Calculated with PET-OMat-S in UPET, the volume per atom, maximum zone-centre phonon frequency without LO shift and minimum optical phonon frequency of 16 crystals of space group Imm2 are collected in the table below.

```
crystal,volume per atom (Å³),"max. phonon at Γ, no LO shift (cm⁻¹)",min. optical phonon at Γ (cm⁻¹)
Ga5Sb4N,25.5,526.64,-93.91
CrReW2O12,13.9,1000.16,-81.77
Ge9Pb,25.7,266.49,36.32
TiTa2NbO8,11.8,700.50,48.99
TaNbV2O8,11.6,801.51,96.16
MgCdHg3S5,26.0,328.58,25.76
Ga2In3AsN4,16.4,539.05,16.10
Sn3TeSeS,28.8,163.08,-84.39
TiTa3NbC5,11.1,633.67,87.95
YAlInN3,12.2,573.90,-251.02
HfTaNbN3,11.2,593.07,-87.51
SiGe8C,20.8,474.81,62.10
MgSn2Pb2Se5,27.5,200.55,-71.52
ZrWMoN3,11.5,810.04,-306.79
Al3As2P,22.6,409.15,94.98
In5As2P3,27.7,313.49,47.78
```

Of all entries, Sn3TeSeS has the largest volume per atom, at 28.8 Å³, and TiTa3NbC5 the smallest, at 11.1 Å³. Crystals with a larger volume per atom mostly have a lower maximum zone-centre phonon frequency without LO shift. CrReW2O12 and HfTaNbN3 go against this tendency. The volume per atom of CrReW2O12 is larger (13.9 Å³ against 11.2 Å³), but its maximum zone-centre phonon frequency without LO shift is higher (1000.16 cm⁻¹ against 593.07 cm⁻¹). Of the crystals in the table, 4 contain niobium. Their mean volume per atom is 11.4 Å³, while the remaining ones average 21.6 Å³.

Where the table gives a negative phonon frequency, the frequency is in fact imaginary. This means the structure is not stable in this form.